In this experiment the shear modulus, formation energy and volume per atom of 11 crystals of space group P4/mmm that contain sulfur were computed with PET-MAD-S 1.6, and UPET was used for all runs. The table collects the results.

| crystal | shear modulus (GPa) | formation energy (eV/atom) | volume per atom (Å³) |
|---|---|---|---|
| NbSF2 | 42.18 | -2.2687 | 19.518 |
| CaMgS2 | 46.23 | -2.0238 | 20.594 |
| CaGe3Se2S2 | 37.92 | -0.6878 | 22.435 |
| Cd6TeSe2S3 | 31.17 | -0.6157 | 22.538 |
| Zn4Sb2S | 24.49 | 0.0644 | 22.600 |
| CdSnSeS | 27.55 | -0.5342 | 23.732 |
| WMoS6 | 33.58 | -0.1408 | 25.352 |
| LaSc2S4Cl | 16.43 | -2.2293 | 28.913 |
| LaSc2S4Br | 15.26 | -2.1626 | 29.730 |
| LaSc2S4I | 8.29 | -2.0792 | 31.013 |
| Hf2SeSCl4 | 30.67 | -1.6732 | 31.299 |

In most pairs of crystals, the one with the higher shear modulus has the smaller volume per atom. Compare Hf2SeSCl4 with LaSc2S4Cl: although Hf2SeSCl4 has the higher shear modulus, 30.67 GPa as opposed to 16.43 GPa, its volume per atom (31.299 Å³) is larger than that of LaSc2S4Cl (28.913 Å³). A further exception is WMoS6: its shear modulus of 33.58 GPa is higher than that of Zn4Sb2S (24.49 GPa), yet its volume per atom of 25.352 Å³ is larger than that of Zn4Sb2S, which is 22.600 Å³. Close agreement in shear modulus between Cd6TeSe2S3 and Hf2SeSCl4, at 31.17 GPa and 30.67 GPa, is not matched in volume per atom, which comes to 22.538 Å³ and 31.299 Å³ respectively. The shear modulus spans from 8.29 GPa for LaSc2S4I to 46.23 GPa for CaMgS2. The shear modulus decreases step by step in the series LaSc2S4Cl 16.43 GPa, LaSc2S4Br 15.26 GPa, LaSc2S4I 8.29 GPa, in which one element descends through its group.